### Densities of states near the Fermi level of crystals that contain arsenic

Below are the densities of states near the Fermi level of 19 crystals that contain arsenic. They were calculated with r2SCAN. The program was VASP 6.6.1. All structures had already been relaxed with PBEsol. This is a different method from the one used for the values. The formula of each crystal gives its mean atomic mass. No calculation is involved in that value.

```
crystal         structure  DOS within 0.2 eV of the Fermi level (states/eV per atom)  mean atomic mass (u)
CsFe2SiAs            I4mm                                                       0.42                    70
CaFe2As2           I4/mmm                                                       0.44                    60
GaIn3As2N2           Pmm2                                                       0.18                    74
Ga2Sb3As2P3           R3m                                                       0.21                    75
AsTe3H                R-3                                                       0.45                    92
Na3SbAs2Cl2          Fmm2                                                       0.32                    51
Ga4AsN3               R3m                                                       0.14                    49
BaRh2As2           I4/mmm                                                       0.61                    99
ScMn2AlAs            I4mm                                                       0.54                    51
ZrAs             P6_3/mmc                                                       0.30                    83
In3Au3As2N2          P4mm                                                       0.27                   111
GaSbAsN              P3m1                                                       0.29                    70
MgNiAs       half-Heusler                                                       0.51                    53
In2B3Sb3As2            Cm                                                       0.32                    78
MnAs                 Pnma                                                       0.53                    65
NiAgAsCl              R3m                                                       0.66                    69
VMnSbAs              P3m1                                                       0.56                    76
In3Sb2As            P-3m1                                                       0.52                   110
SmMn2AlAs            I4mm                                                       1.41                    72
```

SmMn2AlAs has the highest density of states near the Fermi level in the table, at 1.41 states/eV per atom. Ga4AsN3 has the lowest, at 0.14 states/eV per atom. In this table, the density of states near the Fermi level and the mean atomic mass show no clear relation. MgNiAs and In3Sb2As have nearly the same density of states near the Fermi level, 0.51 states/eV per atom and 0.52 states/eV per atom. Their mean atomic mass differs clearly, with 53 u against 110 u.